Maximum shift of a host atom and defect formation energy of fluorine interstitials

The maximum shift of a host atom and defect formation energy of 14 fluorine interstitials are given below. Each value is a calculated result. The calculations used SevenNet-l3i5 in SevenNet.

\begin{tabular}{lrrrr}
\hline
crystal & crystal structure & defect & max. shift of a host atom (Å) & defect formation energy (eV) \\
\hline
CdSbO3 & R3 & F interstitial, cell of 31 atoms & 0.43 & -2.3 \\
Si2GeO6 & C2 & F interstitial, cell of 37 atoms & 0.49 & 0.0 \\
Si7Ge2Sn & R3m & F interstitial, cell of 31 atoms & 0.11 & -2.1 \\
ZnTe & zinc blende & F interstitial, cell of 33 atoms & 0.21 & -1.8 \\
Sc5GaN6 & P-3m1 & F interstitial, cell of 49 atoms & 2.31 & -1.0 \\
LiAsF6 & R-3 & F interstitial, cell of 33 atoms & 0.49 & 1.3 \\
TiO2 & P4\_2/mnm & F interstitial, cell of 25 atoms & 2.18 & 0.7 \\
Zn3Al2Ge3N8 & Cmm2 & F interstitial, cell of 33 atoms & 0.27 & -0.9 \\
GeSnO4 & Cmmm & F interstitial, cell of 25 atoms & 1.01 & 1.3 \\
SiC & zinc blende & F interstitial, cell of 55 atoms & 0.09 & 1.6 \\
Mg4TeSeS2 & P3m1 & F interstitial, cell of 33 atoms & 0.46 & -3.8 \\
AlGaF6 & R-3 & F interstitial, cell of 33 atoms & 0.21 & 1.6 \\
AlP & wurtzite & F interstitial, cell of 37 atoms & 0.31 & -2.7 \\
Li2Se & Immm & F interstitial, +0.5\% biaxial strain in the (110) plane, cell of 25 atoms & 0.32 & -2.6 \\
\hline
\end{tabular}

The maximum shift of a host atom and the defect formation energy seem unrelated in this set.

All defects here carry no charge. The energies refer to exchange of atoms with the pure elements.